The 6 crystals of space group P4mm that contain lead in the table below were treated with r2SCAN in VASP, and their calculated lattice parameter a and band gap are listed.

| crystal | a (Å) | band gap (eV) |
|---|---|---|
| Ti2GePbO6 | 5.35 | 1.6 |
| Ti2SnPbO6 | 5.41 | 1.1 |
| Ti2SiPbO6 | 5.25 | 0.3 |
| Fe3Pb | 3.85 | 0.0 |
| HgSn2Pb2Te5 | 4.45 | 0.0 |
| Mn2AlGaPb2 | 4.38 | 0.0 |

The series Ti2SiPbO6 0.3 eV, Ti2GePbO6 1.6 eV, Ti2SnPbO6 1.1 eV differs only in one element, taken successively down a group, but the band gap shows no monotonic trend along it. The band gap and the lattice parameter a broadly increase together across the table. The comparison of Ti2GePbO6 with Ti2SnPbO6 runs counter to this trend. Although Ti2GePbO6 has the larger band gap of the two (1.6 eV against 1.1 eV), its lattice parameter a is smaller (5.35 Å against 5.41 Å). Averaged over the 3 crystals that contain oxygen, the band gap is 1.0 eV. For the other crystals the mean is 0.0 eV.